Minimum direct gap and ionisation energy of films that contain copper

This table holds the calculated minimum direct gap and ionisation energy of 9 films that contain copper. The calculations were done in CP2K at the PBE level. All calculations start from structures relaxed beforehand with PBEsol.

```
crystal	crystal structure	film	minimum direct gap (eV)	ionisation energy (eV)
AlIn2Cu3O6(100)	C2/m	15.2 Å	0.639	5.0
AlInCu2O4(11-20)	R-3m	7.7 Å	0.204	4.4
Sr2CuO3(010)	Immm	7.8 Å	0.772	3.6
CuScO2(10-10)	R-3m	5.5 Å	1.020	5.2
CuBS2(110)	I-42d	3.5 Å	2.161	5.8
CuAgS(010)	Cmcm	13.5 Å	0.697	4.8
LiCuS2(100)	Pnnm	8.8 Å	0.985	5.9
AlGaCu2O4(11-20)	P-3m1	5.8 Å	0.917	4.7
NbCuO3(11-20)	R-3c	10.3 Å	0.904	5.7
```

On the whole, a higher ionisation energy tends to come with a larger minimum direct gap. AlIn2Cu3O6(100) and Sr2CuO3(010) go against this tendency. With an ionisation energy of 5.0 eV, AlIn2Cu3O6(100) is above Sr2CuO3(010) (3.6 eV), while the minimum direct gap of AlIn2Cu3O6(100), 0.639 eV, is smaller than that of Sr2CuO3(010), 0.772 eV. The 3 crystals that contain sulfur have a mean ionisation energy of 5.5 eV, while the others average 4.8 eV. Of all crystals here, Sr2CuO3(010) comes out with the lowest ionisation energy, 3.6 eV. At the other end is LiCuS2(100), with 5.9 eV.